### Films that contain chromium: density of states near the Fermi level, work function and net spin moment per atom

Here we compare 6 films that contain chromium. For each, the table gives the density of states near the Fermi level, work function and net spin moment per atom. These were calculated with LDA, using VASP 6.6.1. These calculations use structures that were relaxed with PBE.

| crystal | crystal structure | film | DOS within 0.2 eV of the Fermi level (states/eV per atom) | work function (eV) | net moment per atom (μB) |
|---|---|---|---|---|---|
| CrFeTe2(010) | Imm2 | 11.4 Å | 0.99 | 4.815 | 1.6 |
| MnCrTe2(11-20) | R3m | 8.9 Å | 0.95 | 5.019 | 1.9 |
| CrSb2(101) | I4/mcm | 6.5 Å | 0.86 | 4.710 | 0.8 |
| Cr3Fe2B5(001) | – | 7 Å, Fe at the surface | 0.73 | 5.152 | 0.3 |
| TiCrN2(110) | P4/mmm | 8.4 Å | 0.63 | 3.775 | 0.6 |
| Cr2W3N5(11-20) | – | 7 Å, Cr at the surface | 0.57 | 4.376 | 0.5 |

The density of states near the Fermi level and the net spin moment per atom tend to go together. A higher density of states near the Fermi level mostly comes with a larger net spin moment per atom. One exception is CrFeTe2(010) against MnCrTe2(11-20). CrFeTe2(010) has the higher density of states near the Fermi level (0.99 states/eV per atom against 0.95 states/eV per atom). Yet its net spin moment per atom is smaller: 1.6 μB against 1.9 μB. Of all crystals in the table, MnCrTe2(11-20) has the largest net spin moment per atom, at 1.9 μB. The smallest net spin moment per atom belongs to Cr3Fe2B5(001), at 0.3 μB.